### Band gaps of crystals that contain indium

The table below gives the band gaps of 7 crystals that contain indium, calculated with evGW0@PBEsol in VASP 6.6.1. The geometries used here are not relaxed with the same method as the properties. They come from an earlier relaxation with PBEsol. Mean atomic masses are included for reference. They are fixed by the composition and do not come from the calculations.

```
crystal     structure  band gap (eV)  mean atomic mass (u)
InAgS2           R-3m           2.07                 71.70
In2Ag2S3O          Pm           1.35                 69.69
GaInP2           P3m1           1.50                 61.62
Al3InP4          Amm2           2.03                 39.96
InAgO2           R-3m           1.58                 63.67
In2Ag2Te3S         C2           0.76                107.53
Li2In2Te3S         C2           2.51                 82.30
```

The band gap and the mean atomic mass do not appear to be related in any consistent way here. The 4 crystals that contain silver have a mean band gap of 1.44 eV, against 2.01 eV for the rest.